Logged here are 9 crystals of space group Pm-3m that contain oxygen with their lattice parameter a, formation energy and band gap, computed at the PBE+D3 level using CP2K.

| crystal | a (Å) | formation energy (eV/atom) | band gap (eV) |
|---|---|---|---|
| Li3ClO | 3.834 | −1.9691 | 5.1 |
| Li3BrO | 3.929 | −1.8793 | 4.6 |
| CaMg3O4 | 4.443 | −2.6618 | 3.2 |
| Ca3MgO4 | 4.714 | −2.8661 | 3.2 |
| Ca3PbO | 4.837 | −1.6479 | 0.0 |
| BaCd3O4 | 5.040 | −1.2682 | 0.0 |
| Sr3GeO | 5.072 | −1.4558 | 0.0 |
| Sr3SnO | 5.152 | −1.5379 | 0.0 |
| BaCa3O | 5.309 | −0.8072 | 0.0 |

Taken across the table, the crystals with the larger lattice parameter a mostly show the smaller band gap. For lattice parameter a, the extremes are BaCa3O at 5.309 Å and Li3ClO at 3.834 Å, the former being the largest and the latter the smallest in the set.